Here we have 14 crystals of three elements. For each one, the mean nearest-neighbour distance, maximum zone-centre phonon frequency without LO shift and formation energy were calculated with PET-OMat-S in UPET 0.3.1.

| crystal | mean nearest-neighbour distance (Å) | max. phonon at Γ, no LO shift (cm⁻¹) | formation energy (eV/atom) |
|---|---|---|---|
| Zr5SnN8 (F-43m) | 2.1440 | 736.71 | -1.306 |
| MnAlGa2 (Heusler) | 2.7831 | 180.31 | 0.185 |
| VWGe4 (Pmc2_1) | 2.5932 | 322.65 | -0.032 |
| TaNb3N4 (Pmm2) | 2.2352 | 645.45 | -1.163 |
| Gd3AlGe (Pm-3m) | 2.9319 | 320.42 | -0.048 |
| Al3CoCu (I4mm) | 2.5231 | 319.41 | -0.291 |
| Zr2Si3Pb (C2/m) | 2.6196 | 374.65 | -0.426 |
| Ge3Sn3Pb4 (Imm2) | 2.7888 | 203.23 | 0.190 |
| RuWN2 (P6_3/mmc) | 2.1513 | 594.73 | 0.023 |
| HfRuN2 (P-3m1) | 2.2349 | 426.65 | -0.489 |
| Ti3WSi8 (Amm2) | 2.4952 | 437.50 | -0.416 |
| ScHfMn4 (F-43m) | 2.5968 | 310.61 | -0.231 |
| Cr4GeS8 (F-43m) | 2.2415 | 485.13 | -0.623 |
| ZrNbN2 (P4/mmm) | 2.2569 | 468.18 | -1.362 |

Now compare the maximum zone-centre phonon frequency without LO shift with the formation energy. Crystals whose maximum zone-centre phonon frequency without LO shift is higher mostly have a lower formation energy. This is a tendency, not a strict rule. RuWN2 and Zr2Si3Pb break the pattern. The maximum zone-centre phonon frequency without LO shift of RuWN2 is higher: 594.73 cm⁻¹ against 374.65 cm⁻¹. But its formation energy is higher: 0.023 eV/atom against -0.426 eV/atom. In the table, Ge3Sn3Pb4 has the highest formation energy. That value is 0.190 eV/atom. At the other end sits ZrNbN2, with -1.362 eV/atom.